Below are 8 crystals that contain tin. Their mean nearest-neighbour distance and density come from MACE-MPA-0 calculations run in MACE. The mean atomic mass needs no calculation of the crystal. It is fixed by the chemical formula.

| crystal | structure | mean nearest-neighbour distance (Å) | density (g/cm³) | mean atomic mass (u) |
|---|---|---|---|---|
| ZrAg5Sn2 | Pmm2 | 2.9556 | 9.110 | 108 |
| La3Rh3SnSb2 | Amm2 | 2.9254 | 8.623 | 121 |
| Li2CdSn | Heusler | 2.9066 | 5.380 | 61 |
| Ti2Ga2GeSn | P4mm | 2.6519 | 6.557 | 71 |
| Mn3Cu3Sn2 | P-3m1 | 2.6358 | 8.406 | 74 |
| Si3Ge4Sn | P3m1 | 2.4496 | 4.355 | 62 |
| Si2GeSn | Pmm2 | 2.4350 | 4.181 | 62 |
| Sn3O4 | P4_2/mbc | 2.1160 | 5.755 | 60 |

Of the crystals in the table, ZrAg5Sn2 has the highest density, 9.110 g/cm³, and Si2GeSn the lowest, 4.181 g/cm³. The density and the mean atomic mass tend to go together. A higher density usually comes with a higher mean atomic mass.

This does not hold for Sn3O4 against Si2GeSn. With 5.755 g/cm³ its density is higher than the 4.181 g/cm³ of Si2GeSn, but its mean atomic mass is lower: 60 u compared with 62 u. Volume per atom: 24.57 Å³ for Si2GeSn, 17.32 Å³ for Sn3O4. This explains why Si2GeSn is the less dense of the two although its atoms are heavier. Density is mass over volume, and here the volume wins.